### Effective electron mass and minimum direct gap of crystals with the cubic perovskite structure

We calculated the effective electron mass and minimum direct gap of 6 crystals with the cubic perovskite structure with PW91, using FLEUR, and collected the results in the table. The structures used here come from an earlier relaxation with r2SCAN, a different method. Unlike the other columns, the mean atomic mass comes from the chemical formula, not from the calculations.

| crystal | mean atomic mass (u) | electron mass (mₑ) | minimum direct gap (eV) |
|---|---|---|---|
| PbZrO3 | 69.28 | 0.3 | 2.5 |
| CaZrO3 | 35.86 | 0.5 | 3.7 |
| CsPbBr3 | 115.96 | 0.2 | 1.7 |
| BaZrO3 | 55.31 | 0.5 | 3.4 |
| SrZrO3 | 45.37 | 0.5 | 3.7 |
| MgZrO3 | 32.71 | 0.3 | 1.1 |

Compare the minimum direct gap and effective electron mass columns: a larger minimum direct gap tends to go with a larger effective electron mass. An exception is CsPbBr3: its minimum direct gap is larger than that of MgZrO3 (1.7 eV against 1.1 eV), yet its effective electron mass is smaller (0.2 mₑ against 0.3 mₑ).